**Computed change in volume per atom, distance to the site's neighbours and maximum gap near the Fermi level across point defects in crystals that contain magnesium**

Calculations with PBEsol in Quantum ESPRESSO 7.5 gave the change in volume per atom, distance to the site's neighbours and maximum gap near the Fermi level of 16 point defects in crystals that contain magnesium, which are listed here.

| crystal | crystal structure | defect | change in volume (%) | mean distance to neighbours (Å) | max. gap near the Fermi level (eV) |
|---|---|---|---|---|---|
| MgZn5O6 | C222 | Al-doped, cell of 24 atoms | -0.02 | 1.8051 | 1.050 |
| MgZnO2 | Pmn2_1 | 25% Al, +2% biaxial strain in the (001) plane | 0.79 | 1.8218 | 1.463 |
| MgZn3O4 | I-42m | Ga-doped, cell of 32 atoms | 0.75 | 1.8921 | 1.158 |
| MgF2 | P3_121 | 5.56% O | 1.12 | 1.9590 | 3.974 |
| MgO | rock salt | 6.25% F | 3.49 | 2.2217 | 4.081 |
| MgZnIn4O8 | F-43m | 3.12% F | 1.14 | 2.3257 | 1.433 |
| MgIn4CdO8 | F-43m | 6.25% F | 1.99 | 2.3617 | 1.137 |
| MgAl2C2 | P-3m1 | 8.33% P | 4.46 | 2.3624 | 1.565 |
| MgZnCd2Se4 | Amm2 | Al-doped, cell of 32 atoms | 0.36 | 2.4300 | 0.890 |
| MgGeAs2 | I-42d | Ga-doped, cell of 32 atoms | 0.06 | 2.4445 | 0.704 |
| Mg2SO | P4/mmm | Cl-doped, +0.5% biaxial strain in the (001) plane, cell of 32 atoms | 1.38 | 2.4566 | 2.956 |
| MgZn2Te3 | P3m1 | 16.7% P | -6.37 | 2.4796 | 1.042 |
| Mg2AsCl | P3m1 | Se-doped, −1.2% biaxial strain in the (0001) plane, cell of 36 atoms | 1.06 | 2.5071 | 1.098 |
| Mg3ZnCd2Se6 | Cm | 16.7% P | -1.36 | 2.5087 | 1.088 |
| MgZnTe2 | P3m1 | 16.7% As | -3.47 | 2.5941 | 1.034 |
| MgPbSeS | R3m | 14.3% Cl | -0.41 | 2.9399 | 0.754 |

The largest change in volume per atom in the table belongs to MgAl2C2 with 8.33% P, at 4.46 %. The smallest change in volume per atom belongs to MgZn2Te3 with 16.7% P, at -6.37 %. Where the maximum gap near the Fermi level is larger, the change in volume per atom is usually larger as well. MgZn2Te3 with 16.7% P and Ga-doped MgGeAs2 run against this tendency: MgZn2Te3 with 16.7% P has the larger maximum gap near the Fermi level (1.042 eV against 0.704 eV), yet its change in volume per atom is smaller (-6.37 % against 0.06 %). The tendency also fails for Mg3ZnCd2Se6 with 16.7% P relative to Al-doped MgZnCd2Se4. With a larger maximum gap near the Fermi level of 1.088 eV compared with 0.890 eV, Mg3ZnCd2Se6 with 16.7% P nevertheless shows a smaller change in volume per atom, -1.36 % against 0.36 %.